### Surface energy and density of states near the Fermi level across a set of films with (100) faces that contain indium

Calculated with r2SCAN in VASP, the surface energy and density of states near the Fermi level of 7 films with (100) faces that contain indium are collected in the table below.

```
crystal        crystal structure    film  surface energy (J/m²)  DOS within 0.2 eV of the Fermi level (states/eV per atom)
V2In(100)                 I4/mmm   7.9 Å                  2.240                                                      1.126
Nb8In(100)                I4/mmm  14.7 Å                  2.593                                                      1.090
Hf2In5(100)               P4/mbm  15.3 Å                  1.270                                                      0.674
La4InTe3(100)             I4/mmm  16.0 Å                  0.525                                                      0.421
In4CuAg(100)                I422  10.2 Å                  0.579                                                      0.412
InPd2(100)                  Pnma  11.3 Å                  1.258                                                      0.388
In(100)                   I4/mmm  16.8 Å                  0.373                                                      0.378
```

In general, a higher density of states near the Fermi level goes with a higher surface energy in this table. The tendency does not hold for La4InTe3(100) and InPd2(100). Of the two, La4InTe3(100) has the higher density of states near the Fermi level (0.421 states/eV per atom against 0.388 states/eV per atom), while its surface energy is lower: 0.525 J/m² against 1.258 J/m². Of all entries, Nb8In(100) shows the highest surface energy and In(100) the lowest, with 2.593 J/m² and 0.373 J/m² respectively.